# Table of densities of states near the Fermi level for crystals of four elements

For 16 crystals of four elements, we calculated the densities of states near the Fermi level with r2SCAN+SOC, using the unnamed code, and collect the results in the following table. The crystal structures used here had been relaxed beforehand with r2SCAN. No calculation is needed for the mean atomic mass, which follows from the formula.

\begin{tabular}{lrr}
\hline
crystal & mean atomic mass (u) & DOS within 0.2 eV of the Fermi level (states/eV per atom) \\
\hline
AuPd2SnSb (P3m1) & 130 & 0.37 \\
Y4CdAgHg2 (R-3m) & 122 & 0.61 \\
Y4GaAgHg2 (R-3m) & 117 & 0.72 \\
Hg2SnPbS4 (Cmmm) & 107 & 0.24 \\
TiTa2NbGe4 (I-4m2) & 99 & 0.62 \\
Ta2WMoC4 (Amm2) & 86 & 0.60 \\
Cd2SnPbS4 (Cmmm) & 85 & 0.15 \\
W2MoSi4Ge2 (Fmm2) & 80 & 0.09 \\
Ca4Bi2PN (Amm2) & 78 & 0.21 \\
Sc4Zn2CuIr (R-3m) & 71 & 0.48 \\
TiWMoC2 (R3m) & 70 & 0.65 \\
AlInSbN (R3m) & 69 & 0.16 \\
AlGa4As4N (R3m) & 62 & 0.02 \\
ZrHfTi2N4 (I-4m2) & 53 & 0.39 \\
LuYP4C4 (P4/m) & 44 & 0.40 \\
Ti3VCN3 (P4mm) & 31 & 0.48 \\
\hline
\end{tabular}

We find no clear connection between the density of states near the Fermi level and the mean atomic mass for these crystals. These calculations say nothing about whether each crystal can be made. Some of them exist only on paper so far.